**Density, mean nearest-neighbour distance and formation energy of crystals that contain tellurium**

The density, mean nearest-neighbour distance and formation energy given here for 15 crystals that contain tellurium come from SevenNet-0 calculations in SevenNet. The mean atomic mass is taken from the formula, not from any calculation.

| crystal | structure | mean atomic mass (u) | density (g/cm³) | mean nearest-neighbour distance (Å) | formation energy (eV/atom) |
|---|---|---|---|---|---|
| Zn4TeSe3 | P-43m | 78.25 | 5.2 | 2.522 | -0.6502 |
| TiTe | NiAs type | 87.73 | 6.8 | 2.803 | -0.6672 |
| SrGeTeO6 | P312 | 42.65 | 5.1 | 2.006 | -1.8554 |
| IrTe2 | CdI2 type | 149.14 | 9.9 | 2.681 | -0.3145 |
| GeTeO4 | Cmmm | 44.04 | 6.0 | 1.995 | -1.1645 |
| Mg4TeSe3 | Cm | 57.72 | 3.3 | 2.626 | -1.1462 |
| BeCd3Te2Se2 | P3m1 | 94.92 | 5.4 | 2.610 | -0.4439 |
| Sn3PbTe4 | Pm-3m | 134.22 | 6.6 | 3.228 | -0.3463 |
| AlCuTe2 | P3m1 | 86.43 | 5.1 | 2.579 | -0.3260 |
| MgAg2SiTe4 | Aem2 | 97.32 | 5.0 | 2.671 | -0.2427 |
| Cd4TeSeS2 | Amm2 | 90.04 | 5.1 | 2.631 | -0.5746 |
| Bi2Sb2Te3Se3 | Pm | 128.12 | 6.5 | 2.903 | -0.2746 |
| CaMg2CdTe4 | Cm | 88.94 | 3.9 | 2.852 | -0.9174 |
| Na2Zn3Te4 | P-43m | 83.61 | 4.5 | 2.796 | -0.5388 |
| Pd3PtTe4 | P-3m1 | 128.09 | 9.5 | 2.783 | -0.3653 |

The largest mean nearest-neighbour distance belongs to Sn3PbTe4 (3.228 Å), the smallest mean nearest-neighbour distance to GeTeO4 (1.995 Å). Crystals with a higher mean atomic mass mostly have a larger mean nearest-neighbour distance. BeCd3Te2Se2 is an exception: its mean atomic mass is higher than that of Na2Zn3Te4 (94.92 u against 83.61 u), yet its mean nearest-neighbour distance is smaller (2.610 Å against 2.796 Å).